**Computed Debye temperature, basal-plane Drude plasma energy and Poisson's ratio for crystals of two elements**

This section records the Debye temperature, basal-plane Drude plasma energy and Poisson's ratio calculated for 11 crystals of two elements. All values came from PBE calculations carried out in VASP.

| crystal | structure | elastic Debye temperature (K) | basal-plane Drude plasma energy (eV) | Poisson's ratio |
|---|---|---|---|---|
| HgBi2 | P6/mmm | 115 | 6.77 | 0.36 |
| AgPd | P4/mmm | 251 | 6.76 | 0.36 |
| TaNb | P4/nmm | 260 | 8.06 | 0.37 |
| TiW2 | I4/mmm | 269 | 6.84 | 0.37 |
| CoAg | P4/nmm | 293 | 6.53 | 0.34 |
| Li5Zn | P-62m | 301 | 5.45 | 0.31 |
| YAs | rock salt | 345 | 2.24 | 0.23 |
| CuIr | P4/nmm | 355 | 4.68 | 0.29 |
| CoCu | P4/mmm | 361 | 6.32 | 0.36 |
| CoCu | P4/nmm | 412 | 6.57 | 0.31 |
| AlCo | CsCl type | 615 | 4.01 | 0.25 |

Crystals with a higher Poisson's ratio tended to have a higher basal-plane Drude plasma energy as well. Compared with CoCu (P4/nmm), CoCu (P4/mmm) had a higher Poisson's ratio, 0.36 against 0.31, and yet a lower basal-plane Drude plasma energy, 6.32 eV against 6.57 eV, contrary to the tendency. The highest basal-plane Drude plasma energy in the table was that of TaNb (8.06 eV), and the lowest was that of YAs (2.24 eV).